## A survey of outward shift of the neighbours, defect formation energy and maximum shift of a host atom in germanium vacancies

The table below lists the outward shift of the neighbours, defect formation energy and maximum shift of a host atom of 13 germanium vacancies, all calculated with PET-OMAD-S in UPET 0.3.1.

| crystal | crystal structure | defect | mean outward shift of neighbours (Å) | defect formation energy (eV) | max. shift of a host atom (Å) |
|---|---|---|---|---|---|
| SiGe2Sn | R3m | Ge vacancy (next to 3 Si and 1 Sn), cell of 27 atoms | -0.51 | 1.321 | 2.119 |
| Si7Ge | R3 | Ge vacancy, cell of 31 atoms | -0.47 | 2.431 | 1.178 |
| Si5Ge | C2/m | Ge vacancy, cell of 23 atoms | 0.13 | 2.975 | 0.785 |
| Si11Ge3 | Cm | Ge vacancy (site 2 of 3), cell of 55 atoms | -0.48 | 2.840 | 0.615 |
| SiGe2 | I4_1/amd | Ge vacancy, cell of 29 atoms | -0.46 | 2.729 | 0.576 |
| Si3Ge2Sn2C3 | R3m | Ge vacancy (3-fold site), cell of 29 atoms | -0.53 | 0.949 | 0.562 |
| SiGe | P3m1 | Ge vacancy (next to 4 Ge), cell of 53 atoms | -0.44 | 1.981 | 0.502 |
| W5Ge3 | P6_3/mcm | Ge vacancy, cell of 31 atoms | -0.11 | 1.544 | 0.267 |
| ScAuGe | P6_3mc | Ge vacancy, cell of 35 atoms | -0.07 | 2.170 | 0.198 |
| Ta2W2Si5Ge3 | Pm | Ge vacancy (next to 2 Ge, 3 Si, 2 Ta and 3 W), cell of 23 atoms | -0.04 | 1.889 | 0.163 |
| Ge4TeSe3 | R3m | Ge vacancy (3-fold site), cell of 31 atoms | 0.12 | 0.137 | 0.126 |
| Hf3Ge2 | P4/mbm | Ge vacancy, cell of 39 atoms | -0.02 | 3.000 | 0.118 |
| ZrGeSb | P4/nmm | Ge vacancy, cell of 23 atoms | -0.01 | 2.291 | 0.055 |

The defect formation energy does not follow the outward shift of the neighbours in any recognisable way across this set. The defect formation energy is highest for the Ge vacancy in Hf3Ge2 (3.000 eV) and lowest for the Ge vacancy in Ge4TeSe3 (0.137 eV). The defects are neutral, and their energies refer to atoms exchanged with the pure elements.